# Sheets that contain rhenium: band gap and maximum atomic spin moment

Below are the band gap and maximum atomic spin moment of 10 sheets that contain rhenium. All values were calculated with PBEsol using VASP.

```
crystal      band gap (eV)  max. spin moment of an atom (μB)
Na2ReIBr5             0.97                             2.313
ReW2MoSe4S4           0.00                             0.434
Na2ReBr6              1.03                             2.320
Na2ReI4Br2            0.84                             2.293
Na2ReI6               0.84                             2.277
V2ReMoSeS7            0.19                             0.585
ReW2MoSe8             0.00                             0.500
ReW2MoSeS7            0.00                             0.423
OsReO6                0.00                             0.551
Na2ReI3Br3            0.88                             2.299
```

Band gap and maximum atomic spin moment tend to rise together here: a larger maximum atomic spin moment mostly comes with a larger band gap.